The table holds calculated effective hole mass, volume per atom and effective electron mass. It covers 15 crystals of four elements. The calculations used r2SCAN+D3(BJ) in VASP.

| crystal | structure | hole mass (mₑ) | volume per atom (Å³) | electron mass (mₑ) |
|---|---|---|---|---|
| Bi5SbTe8S | Cm | 0.40 | 33.8 | 0.162 |
| WMo3Se4S4 | P3m1 | 0.95 | 19.1 | 0.588 |
| ZnCdSn2O4 | Imm2 | 0.62 | 16.4 | 2.472 |
| Al8Sb4AsP3 | I-4m2 | 0.25 | 24.7 | 0.238 |
| GaInTeSe | R3m | 0.23 | 29.9 | 0.117 |
| BiSb3Te2Se4 | Pm | 0.31 | 29.5 | 0.134 |
| Cs2AgAuO2 | Amm2 | 0.61 | 29.5 | 0.954 |
| Al8Te4Se3S | P3m1 | 0.46 | 27.5 | 0.584 |
| Mo2TeSe2S | P2_1/m | 1.11 | 21.5 | 0.668 |
| AlGaB2N4 | Cm | 0.68 | 8.2 | 0.661 |
| FeSn2C6N6 | P-3 | 2.48 | 15.6 | 1.819 |
| Bi4S4I3Cl | Pm | 0.89 | 29.9 | 0.429 |
| Ga6Te4SeS | Cm | 0.46 | 28.5 | 0.338 |
| In4TeSe2S | P3m1 | 0.28 | 30.3 | 0.123 |
| ScSbTeSe2 | R3m | 0.49 | 27.1 | 0.662 |

Bi5SbTe8S has the largest volume per atom in the table, 33.8 Å³. AlGaB2N4 has the smallest volume per atom, 8.2 Å³. In most cases a larger volume per atom goes with a smaller effective electron mass. This is a tendency, not a law. An exception: Cs2AgAuO2 has a larger volume per atom than Al8Sb4AsP3 (29.5 Å³ against 24.7 Å³). Its effective electron mass is larger all the same (0.954 mₑ against 0.238 mₑ). Crystals that contain tellurium: 8 entries, mean volume per atom 28.5 Å³. All others: mean volume per atom 20.5 Å³.